### Calculated transverse speed of sound, lattice parameter c, volume per atom and density of crystals of space group P31m that contain selenium

This table collects calculated transverse speed of sound, lattice parameter c, volume per atom and density for 7 crystals of space group P31m that contain selenium, obtained with PBEsol in VASP.

```
crystal         transverse speed of sound (km/s)  c (Å)  volume per atom (Å³)  density (g/cm³)
Mg6Te5Se                                    1.77  7.303                 32.06             3.72
Cd5HgSe6                                    1.56  7.045                 28.38             6.03
Mg6TeSe5                                    2.02  6.879                 27.23             3.40
ZnBe3Cd2Te3Se3                              2.22  6.721                 24.03             5.40
Mg6SeS5                                     2.73  6.475                 23.08             2.31
Zn6Se5S                                     2.35  6.482                 21.86             5.18
Zn3Be3Te2Se3S                               2.63  6.413                 20.80             4.97
```

Most crystals with a higher transverse speed of sound show a smaller lattice parameter c, although the pattern is not strict. Compare Mg6Te5Se and Cd5HgSe6: the transverse speed of sound is 1.77 km/s for Mg6Te5Se and 1.56 km/s for Cd5HgSe6, yet the lattice parameter c of Mg6Te5Se, 7.303 Å, is larger than that of Cd5HgSe6, 7.045 Å.